# Calculated mean nearest-neighbour distance and surface energy for films with (010) faces that contain sulfur

For 10 films with (010) faces that contain sulfur, the mean nearest-neighbour distance and surface energy were calculated with PET-OMat-S using UPET, and the results are collected in the table.

```
crystal         crystal structure    film  mean nearest-neighbour distance (Å)  surface energy (J/m²)
FeAsS(010)                 P2_1/c  11.2 Å                                2.217                  1.044
Pb5TeS4(010)                 C2/m   6.5 Å                                2.769                  0.466
Cu2SnS3(010)                   Cc  17.1 Å                                2.313                  0.395
BeCd2Se2S(010)               Imm2  18.4 Å                                2.353                  0.314
MgZn2CdS4(010)                 Cm   3.9 Å                                2.315                  0.311
CuSbS2(010)                  Pnma   9.6 Å                                2.313                  0.279
Ge5Te4S(010)                   Cm   4.2 Å                                2.701                  0.179
BaTiAg2S4(010)               I222   7.0 Å                                2.440                  0.156
NbVS4(010)                   Cmmm  16.6 Å                                2.338                  0.149
ZrCS(010)                    C2/m   3.6 Å                                2.029                  0.059
```

In this set, the surface energy was highest for FeAsS(010), with 1.044 J/m², and lowest for ZrCS(010), with 0.059 J/m². Comparing the surface energy with the mean nearest-neighbour distance gave no clear pattern for the crystals in the table.